This table holds the transverse speed of sound and Fermi velocity of 10 crystals of three elements. All values were computed in the unnamed code at the PBE level.

```
crystal  structure  transverse speed of sound (km/s)  mean Fermi velocity (×10⁵ m/s)
TaNbN2      P4/mmm                              3.23                             8.4
Zn2NiPd       Pmmm                              2.51                             7.9
Sc2CN       P4/mmm                              5.29                             5.2
NbVSi2        Pmmm                              3.66                             4.9
RuMoN2        R-3m                              2.85                             4.5
Al2NiRu    Heusler                              3.52                             4.3
CaZrSi2       Amm2                              3.98                             4.1
Sc2CN         R-3m                              4.84                             4.1
AlGaFe2     P4/mmm                              3.54                             2.6
Eu2TeS      P4/mmm                              2.13                             1.3
```

The Fermi velocities do not follow the transverse speeds of sound in any clear way in these data. The highest transverse speed of sound in the set belongs to Sc2CN (P4/mmm) at 5.29 km/s, the lowest to Eu2TeS at 2.13 km/s.